Volume per atom, effective electron mass and effective hole mass of crystals of space group R3m

Each of the 12 crystals of space group R3m in the table was calculated with rev-vdW-DF2 in VASP, and the table gives the resulting volume per atom, effective electron mass and effective hole mass.

| crystal | volume per atom (Å³) | electron mass (mₑ) | hole mass (mₑ) |
|---|---|---|---|
| MoSe2 | 20.47 | 0.59 | 0.972 |
| GaB3P2N2 | 10.33 | 0.51 | 0.408 |
| ScGeBiTe4 | 30.56 | 0.50 | 0.245 |
| MoS2 | 17.77 | 0.64 | 0.741 |
| Al2SeS | 23.37 | 0.46 | 0.502 |
| Ge4SeS3 | 21.37 | 0.48 | 0.189 |
| NaBiHN | 15.76 | 0.60 | 0.518 |
| WS2 | 17.91 | 0.56 | 0.676 |
| MoH3F3 | 8.36 | 2.61 | 1.484 |
| Zn2TeSe | 25.98 | 0.07 | 0.162 |
| Zn3PbO4 | 13.63 | 0.17 | 0.585 |
| MoTe2 | 25.49 | 0.53 | 1.524 |

As a rule, though not without exceptions, the effective electron mass is larger for crystals whose effective hole mass is larger. A departure from this pattern is seen for Zn3PbO4 and GaB3P2N2. Their effective hole masses are 0.585 mₑ and 0.408 mₑ, so Zn3PbO4 has the larger effective hole mass, but the effective electron masses are 0.17 mₑ and 0.51 mₑ, so the effective electron mass of Zn3PbO4 is smaller.

Here, too, the tendency does not hold. For MoTe2, the effective hole mass is larger than for MoS2 (1.524 mₑ and 0.741 mₑ), whereas the effective electron mass is smaller (0.53 mₑ and 0.64 mₑ). In effective hole mass, the table spans from Zn2TeSe, at 0.162 mₑ, up to MoTe2, at 1.524 mₑ. Within the series MoS2 0.741 mₑ, MoSe2 0.972 mₑ, MoTe2 1.524 mₑ, where one element is replaced by the next one down its group, the effective hole mass increases every time.